## Values of change in volume per atom, density of states near the Fermi level and distance to the site's neighbours for a set of point defects in crystals that contain nitrogen

The table lists change in volume per atom, density of states near the Fermi level and distance to the site's neighbours for 11 point defects in crystals that contain nitrogen. I calculated every value with PBEsol, running VASP.

| crystal | crystal structure | defect | change in volume (%) | DOS within 0.4 eV of the Fermi level (states/eV per atom) | mean distance to neighbours (Å) |
|---|---|---|---|---|---|
| ZrHf2Ti4N7 | I4mm | 7.14% Cl | 5.74 | 0.39 | 2.515 |
| Nb3MoN4 | Pmm2 | 16.7% Sb | 3.89 | 0.35 | 2.383 |
| TiTaCN | R3m | S-doped, cell of 28 atoms | 3.64 | 0.34 | 2.380 |
| Hf3CN2 | P6_322 | 8.33% Se | 3.42 | 0.27 | 2.476 |
| Ta2NbN3 | P-62m | Bi-doped, cell of 36 atoms | 3.10 | 0.14 | 2.351 |
| FeN | I-4m2 | 6.25% Se, +2.4% biaxial strain in the (001) plane | 2.77 | 0.66 | 2.258 |
| TiVCN | R3m | 14.3% Sn | 2.62 | 0.43 | 2.170 |
| NbMoN2 | Pmm2 | 25% C | 0.92 | 0.25 | 2.194 |
| TiN | rock salt | 6.25% Nb | 0.87 | 0.39 | 2.150 |
| NbWCN | Pmma | 12.5% Mo | -0.05 | 0.26 | 2.199 |
| AlGaPN | Pmm2 | 12.5% O | -2.70 | 0.08 | 2.288 |

Broadly speaking, a crystal with a larger distance to the site's neighbours also has a larger change in volume per atom, but the pattern is not strict. AlGaPN with 12.5% O and TiVCN with 14.3% Sn go the other way. The distance to the site's neighbours is 2.288 Å for AlGaPN with 12.5% O and 2.170 Å for TiVCN with 14.3% Sn, so larger for AlGaPN with 12.5% O, but the change in volume per atom of AlGaPN with 12.5% O is smaller, -2.70 % against 2.62 %.